For 8 films with (001) faces, I calculated the surface energy and mean nearest-neighbour distance with PET-OMAD-S+D3(BJ) in UPET, and the results are in the table below.

| crystal | crystal structure | film | surface energy (J/m²) | mean nearest-neighbour distance (Å) |
|---|---|---|---|---|
| MgS(001) | rock salt | 10.4 Å | 0.79 | 2.526 |
| WMo2Si6(001) | C222 | 19.7 Å | 2.74 | 2.499 |
| LiCl(001) | rock salt | 12.8 Å | 0.40 | 2.455 |
| Al2Fe(001) | I4/mmm | 12.7 Å | 1.97 | 2.438 |
| YN(001) | rock salt | 7.4 Å | 1.66 | 2.351 |
| TiCu4S4(001) | I-42m | 10.5 Å | 0.70 | 2.261 |
| LaNbO4(001) | I4_1/a | 5.7 Å | 0.66 | 1.943 |
| ZrGeO4(001) | I4_1/a | 5.3 Å | 1.41 | 1.830 |

The surface energy and the mean nearest-neighbour distance don't seem to be related in any clear way here. MgS(001) has the largest mean nearest-neighbour distance in the table, at 2.526 Å, and ZrGeO4(001) the smallest, at 1.830 Å.